## Computed Fermi velocities for crystals that contain ruthenium

Calculations with r2SCAN+rVV10 in VASP provided the Fermi velocities of 16 crystals that contain ruthenium, which are listed in the table below. The geometries had been optimized with PBEsol prior to the calculations reported here. The mean atomic mass in the table is not a calculated result but follows directly from the chemical formula.

```
crystal   structure  mean atomic mass (u)  mean Fermi velocity (×10⁵ m/s)
NbAl2Ru       I-4m2                 61.98                           4.155
AlNiCuRu       P4mm                 62.57                           3.079
AlRu      CsCl type                 64.03                           5.826
HfRuN2         P3m1                 76.89                           2.699
NiRu      CsCl type                 79.88                           4.792
CoNiRu2        Pmmm                 79.94                           3.846
CoRu           R-3m                 80.00                           4.095
RuGe2      fluorite                 82.11                           4.754
NbRuGe2       I-4m2                 84.81                           4.214
RuSnAs2         R3m                 92.41                           4.957
CoCuPtRu       P4mm                104.66                           3.405
HgRuAs2         R3m                112.88                           3.769
CoPtRhRu       P4mm                114.50                           3.958
RuPbAs2         R3m                114.53                           3.935
IrRu3          Imm2                123.86                           6.307
Ir2RuW         Pmm2                167.34                           5.286
```

Among these crystals, IrRu3 has the highest Fermi velocity, at 6.307 ×10⁵ m/s, and HfRuN2 the lowest, at 2.699 ×10⁵ m/s. Here the mean atomic mass varies without clear regard to the Fermi velocity.